## Electron affinity, ionisation energy and band gap across films with (11-20) faces

We calculate the electron affinity, ionisation energy and band gap of 6 films with (11-20) faces with revPBE, using VASP 6.6.1, and collect the results below. The crystal structures come from an earlier relaxation with PBE.

| crystal | crystal structure | film | electron affinity (eV) | ionisation energy (eV) | band gap (eV) |
|---|---|---|---|---|---|
| CdPbTeSe(11-20) | R3m | 8.7 Å | 3.298 | 5.02 | 1.72 |
| HfAlN2F(11-20) | P-6m2 | 11.6 Å | 3.268 | 3.91 | 0.65 |
| GaSb(11-20) | wurtzite | 4.4 Å | 3.635 | 5.01 | 1.37 |
| Si3GeSn2(11-20) | P3m1 | 6.3 Å, H-capped | 3.233 | 4.67 | 1.44 |
| AlIn2As2P(11-20) | P3m1 | 4.2 Å | 3.458 | 5.30 | 1.85 |
| Cd2TeSe(11-20) | P3m1 | 9.1 Å | 3.964 | 5.51 | 1.55 |

In general, where the ionisation energy is higher, the band gap is larger too. The trend fails for GaSb(11-20) against Si3GeSn2(11-20): GaSb(11-20) leads in ionisation energy (5.01 eV against 4.67 eV), but its band gap is smaller (1.37 eV against 1.44 eV).